## Debye temperature and shear modulus for crystals of three elements

The values in the table are not measured but calculated: Debye temperature and shear modulus for 13 crystals of three elements, obtained with PBE in CP2K 2026.2. The mean atomic mass is taken from the formula, not computed in the calculations.

| crystal | mean atomic mass (u) | elastic Debye temperature (K) | shear modulus (GPa) |
|---|---|---|---|
| CuPtSb (half-Heusler) | 127 | 102.14 | 7.0 |
| InPS4 (I-4) | 46 | 221.91 | 11.6 |
| Cd4Te3S (P-43m) | 108 | 170.27 | 14.4 |
| AlGaBi2 (R3m) | 129 | 186.82 | 21.0 |
| Zn2SeS (P3m1) | 60 | 299.15 | 29.0 |
| SnPb3S4 (P4/mmm) | 109 | 233.33 | 29.9 |
| Sc3AlGe (Pm-3m) | 47 | 390.12 | 37.0 |
| LiIn2Ru (Heusler) | 84 | 282.58 | 38.7 |
| ScInN2 (P-4m2) | 47 | 396.95 | 44.1 |
| TiCoSb (half-Heusler) | 76 | 402.43 | 72.0 |
| Zr3InN4 (Pm-3m) | 56 | 537.36 | 103.7 |
| VWC2 (P-6m2) | 65 | 493.67 | 104.2 |
| NbWMo2 (Heusler) | 117 | 401.78 | 111.8 |

Crystals with a higher Debye temperature mostly have a higher shear modulus as well. Not every pair follows this. Although Zr3InN4 has a higher Debye temperature than NbWMo2 (537.36 K against 401.78 K), its shear modulus is lower (103.7 GPa against 111.8 GPa).

The highest shear modulus in the table is that of NbWMo2, at 111.8 GPa. At the other end stands CuPtSb, with 7.0 GPa. Averaged over the 4 crystals that contain sulfur, the shear modulus is 21.2 GPa, against 59.9 GPa for the remaining crystals. With Debye temperatures of 396.95 K and 401.78 K, ScInN2 and NbWMo2 are close in Debye temperature, but their shear moduli (44.1 GPa and 111.8 GPa) are not.